Calculated band gaps for crystals of three elements

Calculations with mBJ in VASP 6.6.1 gave the band gaps for 10 crystals of three elements, which are tabulated below. All calculations used structures previously relaxed with HSE06+D3. The mean atomic mass was not a result of the calculations but followed from the chemical formula.

```
crystal,structure,band gap (eV),mean atomic mass (u)
Bi2TeSe2,R-3m,1.230,140.70
AlGaTe5,Cm,0.983,104.96
GaHgCl4,P-1,3.721,68.69
Zr2PtS6,P-31m,1.849,63.32
P4Se3S3,P2_1,2.745,45.70
HgH6C2,P2_1/c,5.599,25.63
H3SeC4,P2_1/c,2.700,16.25
CdH6C2,P2_1/c,5.057,15.83
ZnH6C2,P2_1/c,5.915,10.61
MgH6C2,P2_1/c,5.442,6.04
```

The band gap ranged from 0.983 eV for AlGaTe5 to 5.915 eV for ZnH6C2. The band gap tended to fall as the mean atomic mass rose. The tendency did not hold for GaHgCl4 compared with H3SeC4: with a higher mean atomic mass (68.69 u against 16.25 u), GaHgCl4 had a larger band gap, 3.721 eV against 2.700 eV. Replacing one element by the next member of its group did not change the band gap in a single direction: ZnH6C2 5.915 eV, CdH6C2 5.057 eV, HgH6C2 5.599 eV. Averaged over the 5 crystals that contain carbon, the band gap was 4.943 eV. The remaining crystals averaged 2.106 eV.